**Crystals of space group P4/nmm: band gaps from calculations**

For 7 crystals of space group P4/nmm we calculated the band gaps with PBEsol in FLEUR, and the table collects the results. These calculations use structures that were relaxed with a different method, r2SCAN. Unlike the other columns, the mean atomic mass is fixed by the formula alone.

| crystal | band gap (eV) | mean atomic mass (u) |
|---|---|---|
| ScInN2 | 0.44 | 46.9 |
| TiCu | 0.00 | 55.7 |
| RbMgSb | 1.08 | 77.2 |
| Lu2BiAs | 0.00 | 158.5 |
| KMgSb | 1.27 | 61.7 |
| NaMgSb | 1.05 | 56.4 |
| LaCuSeO | 1.46 | 74.4 |

Going down a group doesn't give a clean trend this time: NaMgSb 1.05 eV, KMgSb 1.27 eV, RbMgSb 1.08 eV. The band gap goes up at some steps and down at others. Sorting by mean atomic mass tells you little about the band gap. The two don't follow each other in any obvious way in this set. A quick split helps here: the 3 crystals that contain antimony come to 1.13 eV in mean band gap, the others to 0.47 eV. For TiCu and NaMgSb the mean atomic mass is almost equal, 55.7 u versus 56.4 u. The band gap is not: 0.00 eV versus 1.05 eV.